Results for crystals of space group C2/m: effective electron mass and band gap

Listed in the table are the effective electron mass and band gap of 8 crystals of space group C2/m, computed with PBE using the FLEUR code. Before these calculations, the structures had been relaxed with another method, PBE+D3(BJ).

```json
[
  {"crystal": "CdHgI4", "electron mass (mₑ)": 0.45, "band gap (eV)": 1.097},
  {"crystal": "GaIn2Se3", "electron mass (mₑ)": 0.19, "band gap (eV)": 0.803},
  {"crystal": "LiBiBr4", "electron mass (mₑ)": 0.56, "band gap (eV)": 2.421},
  {"crystal": "LiBiI4", "electron mass (mₑ)": 0.41, "band gap (eV)": 1.966},
  {"crystal": "CuBiCl4", "electron mass (mₑ)": 0.70, "band gap (eV)": 0.668},
  {"crystal": "CuSbCl4", "electron mass (mₑ)": 0.71, "band gap (eV)": 0.612},
  {"crystal": "CdHgCl4", "electron mass (mₑ)": 0.42, "band gap (eV)": 2.307},
  {"crystal": "LiBiCl4", "electron mass (mₑ)": 0.76, "band gap (eV)": 2.842}
]
```

The effective electron mass and the band gap seem to vary independently in this set of crystals, with no clear pattern linking them. LiBiCl4 stands out with the largest band gap in the table (2.842 eV), while the smallest band gap belongs to CuSbCl4 (0.612 eV).